# Films that contain zinc compared by ionisation energy, band gap and electron affinity

Here 7 films that contain zinc appear with their ionisation energy, band gap and electron affinity, each computed with PBE using SIESTA 5.4.2. A relaxation with LDA provides the crystal structures used here.

```
crystal           crystal structure    film  ionisation energy (eV)  band gap (eV)  electron affinity (eV)
ScZnAlO4(11-20)                 R3m   6.4 Å                     5.9            3.4                   2.481
ZnTe(110)               zinc blende   8.5 Å                     5.1            2.4                   2.669
ZnCdSe2(11-20)                 P3m1   8.1 Å                     5.9            2.1                   3.725
ZnHgTeSe(11-20)                 R3m   6.4 Å                     5.1            1.6                   3.479
Zn2CdHg2Te5(010)                 Cm   8.8 Å                     5.0            1.6                   3.399
InGaZnO4(11-20)                 R3m   4.9 Å                     5.6            1.3                   4.353
Mg3Zn2O5(100)                  C2/m  17.1 Å                     3.8            0.2                   3.642
```

The electron affinity ranges from 2.481 eV for ScZnAlO4(11-20) to 4.353 eV for InGaZnO4(11-20). Crystals with a larger band gap mostly have a smaller electron affinity. ZnCdSe2(11-20) and ZnHgTeSe(11-20) go against this tendency: ZnCdSe2(11-20) has the larger band gap (2.1 eV against 1.6 eV), yet its electron affinity is larger (3.725 eV against 3.479 eV).